## Calculated Debye temperature, shear modulus and elastic constant C12 for crystals that contain silicon

All values in the table come from PET-OMAD-S calculations in UPET, and they cover the Debye temperature, shear modulus and elastic constant C12 of 9 crystals that contain silicon.

| crystal | structure | elastic Debye temperature (K) | shear modulus (GPa) | C12 (GPa) |
|---|---|---|---|---|
| SiC | P6_3mc | 1112.31 | 176 | 113.47 |
| ZrSiN2 | P4/mmm | 566.79 | 79 | 108.88 |
| CaAlSiH | P3m1 | 516.16 | 38 | 50.45 |
| NbMoSi | P-62m | 490.96 | 106 | 137.53 |
| CaRh2Si2 | I4/mmm | 445.97 | 72 | 95.45 |
| VRuSi | half-Heusler | 331.92 | 39 | 181.32 |
| NbVSi | P3m1 | 313.56 | 33 | 104.92 |
| SnSiO4 | I-4 | 277.27 | 16 | -5.42 |
| SiSe2 | P4_12_12 | 221.67 | 16 | 3.55 |

Crystals with a higher elastic constant C12 mostly have a higher shear modulus as well, though not in every case. Compare VRuSi with SiC. The elastic constant C12 of VRuSi is higher (181.32 GPa against 113.47 GPa), and still its shear modulus of 39 GPa is lower than that of SiC, which is 176 GPa. Looking at elastic constant C12, VRuSi comes out highest at 181.32 GPa and SnSiO4 lowest at -5.42 GPa.